This section reports the effective hole mass and effective electron mass of 8 crystals that contain oxygen. The values were computed at the PBE level using SIESTA 5.4.2. Each crystal structure had first been relaxed using PBEsol. Unlike the other columns, the mean atomic mass comes from the formula alone.

\begin{tabular}{lrrr}
\hline
crystal & hole mass (mₑ) & mean atomic mass (u) & electron mass (mₑ) \\
\hline
LaScBe2O5 (Cc) & 1.2 & 31 & 1.5 \\
ZrTi2GeO8 (I-4m2) & 1.8 & 32 & 1.0 \\
Sc2AlBiO6 (R3) & 2.7 & 42 & 0.9 \\
SrMgO2 (Pnma) & 1.0 & 36 & 0.4 \\
ZnSiO3 (Imm2) & 1.0 & 28 & 0.3 \\
Mg4ZnO5 (C2/m) & 1.2 & 24 & 0.3 \\
Ca4BiSbO (I4mm) & 0.2 & 72 & 0.2 \\
ZnCdSb2O7 (Imma) & 3.0 & 48 & 0.2 \\
\hline
\end{tabular}

The effective hole mass ranges from 0.2 mₑ for Ca4BiSbO to 3.0 mₑ for ZnCdSb2O7. In this table, the effective hole mass and the effective electron mass show no clear relation.